In this example, 10 crystals of space group C2/m that contain nitrogen are compared. Their mean nearest-neighbour distance and density were calculated with r2SCAN, using VASP 6.6.1. The mean atomic mass in the table is not a result of the calculations. It follows directly from the formula.

```json
[
  {"crystal": "HfTa2V4N7", "mean nearest-neighbour distance (Å)": 2.05, "density (g/cm³)": 10.086, "mean atomic mass (u)": 60.16},
  {"crystal": "ZrTaNb4N6", "mean nearest-neighbour distance (Å)": 2.20, "density (g/cm³)": 9.172, "mean atomic mass (u)": 60.65},
  {"crystal": "Zr4HfN5", "mean nearest-neighbour distance (Å)": 2.26, "density (g/cm³)": 8.518, "mean atomic mass (u)": 61.34},
  {"crystal": "Zr4Nb3N7", "mean nearest-neighbour distance (Å)": 2.21, "density (g/cm³)": 7.603, "mean atomic mass (u)": 52.98},
  {"crystal": "Zr4TeSeN4", "mean nearest-neighbour distance (Å)": 2.32, "density (g/cm³)": 6.484, "mean atomic mass (u)": 62.75},
  {"crystal": "La2Sc8AlInN12", "mean nearest-neighbour distance (Å)": 2.18, "density (g/cm³)": 5.213, "mean atomic mass (u)": 39.47},
  {"crystal": "Sc5InN6", "mean nearest-neighbour distance (Å)": 2.23, "density (g/cm³)": 5.019, "mean atomic mass (u)": 35.30},
  {"crystal": "LaSc4AlN6", "mean nearest-neighbour distance (Å)": 2.16, "density (g/cm³)": 4.860, "mean atomic mass (u)": 35.81},
  {"crystal": "Sc5GaN6", "mean nearest-neighbour distance (Å)": 2.22, "density (g/cm³)": 4.692, "mean atomic mass (u)": 31.55},
  {"crystal": "Sc5AlN6", "mean nearest-neighbour distance (Å)": 2.19, "density (g/cm³)": 4.238, "mean atomic mass (u)": 27.98}
]
```

Of all crystals in the table, HfTa2V4N7 has the highest density, 10.086 g/cm³, while Sc5AlN6 has the lowest density, 4.238 g/cm³. As a rule, crystals with a higher mean atomic mass are seen to have a higher density as well, although there are exceptions. Not all crystals follow the trend, as Zr4TeSeN4 and HfTa2V4N7 show. The mean atomic mass is higher for Zr4TeSeN4 (62.75 u versus 60.16 u), but the density of Zr4TeSeN4, 6.484 g/cm³, is lower than that of HfTa2V4N7, 10.086 g/cm³. In Zr4TeSeN4 the atoms are heavier than in HfTa2V4N7, yet the density is lower. This is because the volume per atom of Zr4TeSeN4, 16.071 Å³, is greater than that of HfTa2V4N7, 9.904 Å³. A single element is replaced by the next one down its group in the series Sc5AlN6 4.238 g/cm³, Sc5GaN6 4.692 g/cm³, Sc5InN6 5.019 g/cm³. At each step, the density rises.